### Table of change in volume per atom and distance to the site's neighbours for point defects in crystals that contain silicon

The table lists the change in volume per atom and distance to the site's neighbours of 7 point defects in crystals that contain silicon, calculated with revPBE in SIESTA 5.4.2.

```
crystal	crystal structure	defect	change in volume (%)	mean distance to neighbours (Å)
Si5GeN8	I-4	12.5% S	10.0	2.212
Co2NiRuSi8	P4/mmm	Ga-doped, cell of 24 atoms	4.2	2.570
CoNiSi4	R-3m	Pt-doped, cell of 24 atoms	3.7	2.478
Cr3Si	Pm-3n	25% Ga	1.5	2.580
Ca3LaSi8	P-4m2	12.5% Al	0.9	2.463
BaIn4Si3	P4/mmm	8.33% Ge	0.6	3.018
Si5Sn3	R3m	8.33% Sb, +1.6% biaxial strain in the (0001) plane	0.3	2.731
```

Distance to the site's neighbours and change in volume per atom tend to move in opposite directions in this table. The tendency fails for Ga-doped Co2NiRuSi8 and Ca3LaSi8 with 12.5% Al. Although Ga-doped Co2NiRuSi8 has the larger distance to the site's neighbours (2.570 Å against 2.463 Å), its change in volume per atom is larger (4.2 % against 0.9 %).